## A comparison of crystals of space group C2 that contain sulfur by band gap, formation energy and mean nearest-neighbour distance

The table below lists the band gap, formation energy and mean nearest-neighbour distance of 12 crystals of space group C2 that contain sulfur, all of which I calculated with r2SCAN in the unnamed plane-wave code.

```
crystal       band gap (eV)  formation energy (eV/atom)  mean nearest-neighbour distance (Å)
InCuSeS                0.00                     −0.5381                               2.3967
Sn2Se3S                1.82                     −0.3978                               2.4831
Ga2Cu2Te3S             0.77                     −0.4119                               2.4128
Li2Ga2SeS3             3.35                     −1.1718                               2.3352
Li2In2SeS3             2.50                     −1.1246                               2.4633
Hg6TeS5                0.00                     −0.2107                               2.5829
Sn4Se7S                1.75                     −0.3919                               2.5154
Cd6TeS5                1.29                     −0.7655                               2.5676
Zn6TeS5                2.18                     −0.8939                               2.3586
Mg6TeS5                3.15                     −1.5390                               2.4780
ZnAg2SiSe2S2           1.25                     −0.5171                               2.3039
Lu4SO5                 4.11                     −3.4947                               2.2004
```

The band gap decreases steadily through the series Zn6TeS5 2.18 eV, Cd6TeS5 1.29 eV, Hg6TeS5 0.00 eV, in which one element is swapped for the next heavier one in the same group. When I compared the formation energy with the band gap, a higher formation energy was most of the time linked to a smaller band gap. For Sn4Se7S and InCuSeS, the relation is reversed. The formation energy of Sn4Se7S is higher (−0.3919 eV/atom against −0.5381 eV/atom), but its band gap is larger (1.75 eV against 0.00 eV). A further exception in my data is Sn2Se3S compared with Cd6TeS5. Although the formation energy of Sn2Se3S is higher (−0.3978 eV/atom, against −0.7655 eV/atom for Cd6TeS5), its band gap is larger, at 1.82 eV compared with 1.29 eV.

These results do not show that each crystal can be made. Some of them exist only on paper.